# Calculated density of states near the Fermi level and net spin moment per atom of crystals that contain selenium

Calculated values (revPBE, GPAW 26.7.0) of the density of states near the Fermi level and net spin moment per atom for 6 crystals that contain selenium follow. Relaxation of the structures was done first, with PBE+D3(BJ). Unlike the other columns, the mean atomic mass needs no calculation beyond the formula.

| crystal | structure | DOS within 0.2 eV of the Fermi level (states/eV per atom) | net moment per atom (μB) | mean atomic mass (u) |
|---|---|---|---|---|
| VReSeS3 | P3m1 | 0.70 | 0.17 | 69 |
| VWSe2S2 | P-6m2 | 0.26 | 0.12 | 76 |
| VSn2Se3S3 | P3m1 | 0.37 | 0.11 | 69 |
| VReSe2S2 | P-6m2 | 0.74 | 0.11 | 77 |
| VReSe4 | P-6m2 | 0.85 | 0.06 | 92 |
| TiReSe4 | P-6m2 | 0.73 | 0.00 | 92 |

The largest net spin moment per atom in the table belongs to VReSeS3 (0.17 μB), the smallest to TiReSe4 (0.00 μB). Crystals with a higher mean atomic mass mostly have a smaller net spin moment per atom. The tendency fails for VWSe2S2 and VSn2Se3S3. Although VWSe2S2 has the higher mean atomic mass (76 u against 69 u), its net spin moment per atom is larger (0.12 μB against 0.11 μB). The list may include crystals that cannot be made. Such calculations do not decide this, and some entries exist only on paper.